In a series of VASP calculations with r2SCAN, the surface energy and mean nearest-neighbour distance were determined for 13 films with (010) faces that contain antimony, and the table summarizes the outcome.

| crystal | crystal structure | film | surface energy (J/m²) | mean nearest-neighbour distance (Å) |
|---|---|---|---|---|
| AlIn2SbP2(010) | Imm2 | 6.4 Å | 0.72 | 2.53 |
| RuSb2(010) | Pnnm | 16.7 Å | 1.20 | 2.61 |
| Al2GaInSb4(010) | Cm | 8.8 Å | 0.55 | 2.68 |
| GaIn2Sb3(010) | Imm2 | 6.8 Å | 0.51 | 2.75 |
| Al3Sb2As(010) | Imm2 | 12.7 Å | 0.65 | 2.53 |
| KSb2(010) | C2/m | 6.3 Å | 0.34 | 3.02 |
| Ga3Sb2As(010) | Imm2 | 19.0 Å | 0.56 | 2.52 |
| Ge2Sb2Te5(010) | Cm | 6.0 Å | 0.10 | 2.75 |
| Al5GaSb6(010) | Cm | 13.2 Å | 0.67 | 2.66 |
| Al2GaSb3(010) | Imm2 | 13.1 Å | 0.68 | 2.66 |
| Al3Ga3Sb2As3P(010) | Cm | 12.3 Å | 0.67 | 2.45 |
| Ga2InSb3(010) | Imm2 | 13.5 Å | 0.53 | 2.68 |
| CdSb(010) | Pbca | 4.1 Å | 0.33 | 2.78 |

A general tendency emerges from the data, in that a smaller mean nearest-neighbour distance is usually found in crystals with a higher surface energy. An exception to the trend appears when Al2GaSb3(010) is compared with Ga3Sb2As(010). The surface energy of Al2GaSb3(010), 0.68 J/m², is higher than that of Ga3Sb2As(010), 0.56 J/m², and still its mean nearest-neighbour distance is larger, 2.66 Å against 2.52 Å. Another exception is found when RuSb2(010) is compared with Al3Ga3Sb2As3P(010). With 1.20 J/m² against 0.67 J/m², RuSb2(010) has the higher surface energy of the two, yet its mean nearest-neighbour distance is larger, namely 2.61 Å as opposed to 2.45 Å for Al3Ga3Sb2As3P(010).